### Volume per atom, Young's modulus and Debye temperature of crystals that contain zinc, calculated values

Calculations with MACE-MPA-0 in MACE supply the volume per atom, Young's modulus and Debye temperature of the 10 crystals that contain zinc shown below. The column of mean atomic mass is derived from the chemical formulae rather than from the calculations.

\begin{tabular}{lrrrr}
\hline
crystal & mean atomic mass (u) & volume per atom (Å³) & Young's modulus (GPa) & elastic Debye temperature (K) \\
\hline
MgZnAl4O8 (F-43m) & 23.26 & 9.73 & 253.11 & 775.53 \\
Sc2ZnO4 (spinel) & 31.33 & 12.25 & 182.97 & 586.23 \\
CaZn3O4 (I-42m) & 37.53 & 13.60 & 78.91 & 351.85 \\
MgZn3Sn2O8 (R-3m) & 41.85 & 11.88 & 143.77 & 443.47 \\
Zn3CdO4 (P-4m2) & 46.57 & 13.45 & 88.67 & 334.74 \\
Mg6ZnGeSe8 (C2/m) & 57.23 & 21.03 & 95.94 & 349.52 \\
Zn3Be3Te4Se2 (P1) & 74.29 & 24.17 & 75.60 & 275.62 \\
ZnSnAs2 (I-42d) & 83.48 & 26.21 & 65.47 & 243.22 \\
SrHfZnCd3Sb4 (Pm) & 115.58 & 26.85 & 38.21 & 156.91 \\
Zn2NiPt3 (C2/m) & 129.12 & 14.17 & 177.21 & 288.83 \\
\hline
\end{tabular}

The highest Debye temperature in the table belongs to MgZnAl4O8 (775.53 K). The lowest is that of SrHfZnCd3Sb4 (156.91 K). In general, a larger volume per atom is accompanied by a lower Debye temperature, though the relation is not strict. An exception is found in Sc2ZnO4 and MgZn3Sn2O8. The volume per atom of Sc2ZnO4 is larger (12.25 Å³ against 11.88 Å³), but its Debye temperature, at 586.23 K, is higher than that of MgZn3Sn2O8, at 443.47 K. Taking separately the 5 crystals that contain oxygen, one obtains a mean Debye temperature of 498.36 K. The remaining crystals give 262.82 K.